This table contains 8 crystals of four elements. Their effective electron mass and minimum direct gap were computed with optB88-vdW in SIESTA. The structures used had been relaxed beforehand with rev-vdW-DF2.

| crystal | structure | electron mass (mₑ) | minimum direct gap (eV) |
|---|---|---|---|
| BiSbTe2S | Cm | 0.220 | 0.59 |
| Sc3BiTe4Se2 | R3m | 0.741 | 0.69 |
| WMo3Te2Se6 | P3m1 | 0.810 | 0.97 |
| Ga2InBN4 | P3m1 | 0.168 | 0.97 |
| YGa2BN4 | P3m1 | 0.531 | 1.71 |
| ScGa2BN4 | P3m1 | 0.586 | 2.31 |
| SnPbCl2O2 | Pc | 0.857 | 2.36 |
| Al2GaBN4 | Pmm2 | 0.365 | 2.47 |

No clear relation between the effective electron mass and the minimum direct gap is apparent in this table. The largest effective electron mass in the table is found for SnPbCl2O2 (0.857 mₑ), the smallest for Ga2InBN4 (0.168 mₑ). Crystals that contain boron, 4 in number, average 0.412 mₑ in effective electron mass, while the remaining crystals average 0.657 mₑ.